**Crystals that contain gallium: band gap and volume per atom**

The table below lists the band gap and volume per atom of 11 crystals that contain gallium, calculated with AM05 in SIESTA. The column for the mean atomic mass is taken from the formula rather than from the calculations.

```
crystal      structure  mean atomic mass (u)  band gap (eV)  volume per atom (Å³)
GaIn5Sb3As3         Cm                 102.8           0.00                31.026
LuGaO3             R3c                  58.5           3.27                11.315
YGaIn4N6            P3                  58.5           0.79                15.326
Ga2SbAs           P3m1                  84.0           0.00                26.229
Ga3PN2          P6_3mc                  44.7           0.00                14.221
AlGa3O6             Cm                  33.2           2.46                10.362
Sc2AlGa3N6          Cm                  34.2           2.44                12.265
Al3GaTe4         I-42m                  82.6           0.00                26.688
InGaZnO4           R3m                  44.8           1.24                11.897
Ga3InSbN3           Cm                  61.0           0.00                18.998
GaIn4BN6            P3                  52.0           0.32                12.965
```

Of all the crystals listed, GaIn5Sb3As3 comes out with the largest volume per atom (31.026 Å³), while AlGa3O6 has the smallest (10.362 Å³). A larger band gap tends to come with a smaller volume per atom in this table. It does not hold for LuGaO3 and AlGa3O6. Here the crystal with the larger band gap, LuGaO3 (3.27 eV against 2.46 eV), is also the one whose volume per atom is larger (11.315 Å³ against 10.362 Å³). The 3 crystals that contain antimony have a mean volume per atom of 25.418 Å³, the others one of 14.380 Å³.